## Calculated substitution energy, distance to the site's neighbours, density of states near the Fermi level and change in volume per atom of platinum-doped crystals

Calculations with r2SCAN+rVV10 in the unnamed plane-wave code were carried out for 10 platinum-doped crystals, and the resulting substitution energy, distance to the site's neighbours, density of states near the Fermi level and change in volume per atom are tabulated below.

```
crystal    crystal structure                                                                defect  substitution energy (eV)  mean distance to neighbours (Å)  DOS within 0.4 eV of the Fermi level (states/eV per atom)  change in volume (%)
Ti5Ni4P4                I4/m                                            Pt-doped, cell of 26 atoms                      0.30                           2.6189                                                       0.63                   2.0
AlNi                    R-3m  Pt-doped, +1.6% biaxial strain in the (0001) plane, cell of 32 atoms                     -1.09                           2.6807                                                       0.44                   0.7
Ge2Sb2Te5              P-3m1                                            Pt-doped, cell of 36 atoms                      0.19                           2.7368                                                       0.26                  -2.9
Ir5Sn7                  I4mm                                            Pt-doped, cell of 36 atoms                     -0.33                           2.7983                                                       0.31                   0.4
Ni2Ge               P6_3/mmc                                            Pt-doped, cell of 36 atoms                      0.06                           2.6490                                                       0.54                   1.4
VIr3              Cu3Au type                                            Pt-doped, cell of 32 atoms                      0.12                           2.7046                                                       0.60                   0.2
Ni2Si3              P6_3/mmc                                            Pt-doped, cell of 30 atoms                     -0.23                           2.4743                                                       0.26                   2.0
InPd3                 I4/mmm                                            Pt-doped, cell of 32 atoms                      0.16                           2.8184                                                       0.49                   0.1
SiTe2              CdI2 type                                            Pt-doped, cell of 27 atoms                     -1.80                           2.6835                                                       0.30                  -0.3
ThNi2            cubic Laves                                            Pt-doped, cell of 24 atoms                     -1.31                           2.6266                                                       0.95                   1.6
```

The substitution energy and the distance to the site's neighbours appear to vary independently of each other in this set. The substitution energy ranges from -1.80 eV for Pt-doped SiTe2 to 0.30 eV for Pt-doped Ti5Ni4P4.

Each defect is neutral, and its energy is calculated for atoms exchanged with the pure elements.